The values in this table come from PBE+D3(BJ) calculations in the unnamed plane-wave code and cover the layer spacing and mean nearest-neighbour distance of 11 sheets that contain copper.

```
crystal        form  layer spacing (Å)  mean nearest-neighbour distance (Å)
Ni2CuI6    2 layers              6.475                                2.694
Cu2TeS     4 layers              5.441                                2.373
Cu2WP2Cl2  3 layers              5.083                                2.274
ZnCuAsBr   2 layers              7.010                                2.420
Cu2WS4     2 layers              5.096                                2.260
Cu2TeSe    3 layers              6.468                                2.482
CuC2S2N2   2 layers              5.957                                1.406
CuSnO2     3 layers              4.340                                2.021
CuCl2      4 layers              5.707                                2.282
CuSn3O4    3 layers              4.712                                2.073
CuBr2      3 layers              5.902                                2.415
```

Ni2CuI6 has the largest mean nearest-neighbour distance in the table, at 2.694 Å, and CuC2S2N2 the smallest, at 1.406 Å. Ranking the crystals by mean nearest-neighbour distance and by layer spacing gives broadly similar orders, with a larger mean nearest-neighbour distance usually meaning a larger layer spacing. Cu2WP2Cl2 departs from this tendency: its mean nearest-neighbour distance is larger than that of CuC2S2N2 (2.274 Å against 1.406 Å), yet its layer spacing is smaller (5.083 Å against 5.957 Å). A close match in mean nearest-neighbour distance (2.373 Å for Cu2TeS, 2.420 Å for ZnCuAsBr) comes with a clear difference in layer spacing (5.441 Å for Cu2TeS, 7.010 Å for ZnCuAsBr).